A table of crystals that contain scandium and their band gap, volume per atom, density and density of states near the Fermi level

We calculated the band gap, volume per atom, density and density of states near the Fermi level of 12 crystals that contain scandium. The method was LDA, and the program was VASP. The results fill the table below.

```
crystal,structure,band gap (eV),volume per atom (Å³),density (g/cm³),DOS within 0.2 eV of the Fermi level (states/eV per atom)
ScAl,CsCl type,0.0,18.15,3.29,0.39
Sc2AlP3,P-6m2,0.0,17.43,3.33,0.19
MgSc3O,Pm-3m,0.0,16.96,3.43,0.61
Sc4C3N,Pm-3m,0.0,11.83,4.03,0.57
Sc4Al2CuAg,P4/mmm,0.0,18.12,4.64,0.86
ScGa3C3,P-6m2,0.0,13.38,5.14,0.55
Sc2ZrAs2Se2,Pmmm,0.0,21.35,5.43,0.38
Mg3Sc3Tl2,Amm2,0.0,21.20,6.04,0.77
ScZnGe,P-62m,0.0,16.44,6.16,0.79
GdSc,CsCl type,0.0,25.47,6.59,1.48
ScZrInCo2,Cmmm,0.0,15.84,7.73,0.98
ScCu4Pt,F-43m,0.0,12.75,10.73,0.67
```

- The density and the volume per atom vary here without a clear connection.
- Here is how density works. Mean atomic mass goes on top, volume per atom on the bottom. With u and Å³ as units, the ratio times 1.6605 is the density in g/cm³.
- The volume per atom ranges from 11.83 Å³ for Sc4C3N up to 25.47 Å³ for GdSc.

With LDA, calculated band gaps usually come out below the measured ones. Measured volumes are usually a bit larger than those from LDA. This makes the calculated densities slightly too high.